Results for crystals of space group I-4 that contain oxygen: mean nearest-neighbour distance and band gap

This entry records the mean nearest-neighbour distance and band gap of 9 crystals of space group I-4 that contain oxygen. The values came from LDA calculations run in GPAW. Mean atomic masses were taken from the formulas, not from the calculations.

```
crystal     mean atomic mass (u)  mean nearest-neighbour distance (Å)  band gap (eV)
BPO4                       17.63                                 1.47            7.4
Zr2SiGeO8                  34.26                                 1.78            4.2
LiAlGeO4                   24.36                                 1.79            4.0
Zr2HfGeO8                  46.80                                 1.93            4.3
AlPO4                      20.33                                 1.57            5.7
GaPO4                      27.45                                 1.59            4.6
YTaGe2O8                   45.26                                 1.84            3.5
SiO2                       20.03                                 1.62            5.7
SrCaTaGaO6                 47.44                                 2.06            4.4
```

Crystals with a larger mean nearest-neighbour distance mostly had a smaller band gap. SrCaTaGaO6 and LiAlGeO4 were one exception. Although SrCaTaGaO6 had the larger mean nearest-neighbour distance (2.06 Å, against 1.79 Å for LiAlGeO4), its band gap of 4.4 eV was larger than the 4.0 eV of LiAlGeO4. At the top of the range for band gap stood BPO4 with 7.4 eV, and at the bottom stood YTaGe2O8 with 3.5 eV. The band gaps were calculated with LDA, which usually gives smaller values than measurement.